The elastic constant C12 and mean nearest-neighbour distance of the 21 crystals that contain magnesium in the following table are calculated values, obtained with MACE-MPA-0 as implemented in MACE 0.3.16.

```json
[
  {"crystal": "Mg3Te2Se (I-4m2)", "C12 (GPa)": 22.44, "mean nearest-neighbour distance (Å)": 2.71},
  {"crystal": "Mg4SiPb (R3m)", "C12 (GPa)": 31.77, "mean nearest-neighbour distance (Å)": 2.83},
  {"crystal": "MgPbSe2 (R-3m)", "C12 (GPa)": 34.42, "mean nearest-neighbour distance (Å)": 2.88},
  {"crystal": "MgTe (NiAs type)", "C12 (GPa)": 34.84, "mean nearest-neighbour distance (Å)": 2.99},
  {"crystal": "LiMg2Hg (Heusler)", "C12 (GPa)": 35.59, "mean nearest-neighbour distance (Å)": 2.93},
  {"crystal": "Mg3Zn2CdSe6 (P3m1)", "C12 (GPa)": 35.63, "mean nearest-neighbour distance (Å)": 2.56},
  {"crystal": "MgZnSn2Sb4 (I-4)", "C12 (GPa)": 36.14, "mean nearest-neighbour distance (Å)": 2.74},
  {"crystal": "Mg2Cd2TeS3 (P3m1)", "C12 (GPa)": 36.69, "mean nearest-neighbour distance (Å)": 2.55},
  {"crystal": "Mg4BeSe5 (I-4)", "C12 (GPa)": 36.88, "mean nearest-neighbour distance (Å)": 2.44},
  {"crystal": "MgHgS2 (P3m1)", "C12 (GPa)": 44.76, "mean nearest-neighbour distance (Å)": 2.51},
  {"crystal": "Mg2HgS3 (P6_3mc)", "C12 (GPa)": 46.08, "mean nearest-neighbour distance (Å)": 2.49},
  {"crystal": "Mg3BiAs2P (P-6m2)", "C12 (GPa)": 52.18, "mean nearest-neighbour distance (Å)": 2.61},
  {"crystal": "Mg2ZnCdO4 (P-4m2)", "C12 (GPa)": 52.32, "mean nearest-neighbour distance (Å)": 2.03},
  {"crystal": "La2MgGeO6 (P4/mmm)", "C12 (GPa)": 90.29, "mean nearest-neighbour distance (Å)": 2.06},
  {"crystal": "Mg2SiSnN4 (I-4)", "C12 (GPa)": 101.82, "mean nearest-neighbour distance (Å)": 1.90},
  {"crystal": "MgZn5O6 (P31m)", "C12 (GPa)": 109.33, "mean nearest-neighbour distance (Å)": 2.00},
  {"crystal": "MgSnN2 (P-6m2)", "C12 (GPa)": 113.46, "mean nearest-neighbour distance (Å)": 2.15},
  {"crystal": "MgAg2SiO4 (I-4)", "C12 (GPa)": 122.18, "mean nearest-neighbour distance (Å)": 1.89},
  {"crystal": "CaMgSO (R3m)", "C12 (GPa)": 140.49, "mean nearest-neighbour distance (Å)": 2.43},
  {"crystal": "MgHfO3 (P4/mbm)", "C12 (GPa)": 155.67, "mean nearest-neighbour distance (Å)": 2.11},
  {"crystal": "MgPdO2 (R-3m)", "C12 (GPa)": 185.03, "mean nearest-neighbour distance (Å)": 2.17}
]
```

In general, a higher elastic constant C12 goes along with a smaller mean nearest-neighbour distance in this set. This is not without exceptions. MgPdO2, whose elastic constant C12 of 185.03 GPa is higher than that of Mg2SiSnN4 (101.82 GPa), has a mean nearest-neighbour distance of 2.17 Å, which is larger than the 1.90 Å of Mg2SiSnN4.

Although the elastic constant C12 of Mg3BiAs2P (52.18 GPa) is almost equal to that of Mg2ZnCdO4 (52.32 GPa), their mean nearest-neighbour distances differ markedly, at 2.61 Å and 2.03 Å. At one end of the range stands MgTe, whose mean nearest-neighbour distance of 2.99 Å is the largest in the table, and at the other end MgAg2SiO4, with 1.89 Å.